# Computed maximum atomic spin moments for a set of crystals of space group P6_3mc

Using PBE as implemented in CP2K, we computed the maximum atomic spin moments of 8 crystals of space group P6_3mc, and the table shows them side by side. The atomic positions and cell shapes were taken from PBEsol relaxations done beforehand. The mean atomic mass column is read off the formula, not computed in the runs.

| crystal | mean atomic mass (u) | max. spin moment of an atom (μB) |
|---|---|---|
| Na6MnO4 | 23.35 | 4.48 |
| NbMnFe4 | 61.87 | 3.45 |
| TaMnFe4 | 76.54 | 3.38 |
| MnFe4W | 77.03 | 3.09 |
| BaMnO3 | 48.05 | 2.81 |
| CdCo2O3 | 46.38 | 2.62 |
| MnAg6O4 | 69.65 | 1.70 |
| CdCu2O3 | 47.92 | 0.00 |

Set against each other, the mean atomic masses and maximum atomic spin moments of these crystals scatter without a clear pattern. A close match in mean atomic mass does not guarantee one in maximum atomic spin moment. BaMnO3 (48.05 u) and CdCu2O3 (47.92 u) show this, with maximum atomic spin moments of 2.81 μB and 0.00 μB. Across the table, maximum atomic spin moments run from 0.00 μB for CdCu2O3 to 4.48 μB for Na6MnO4.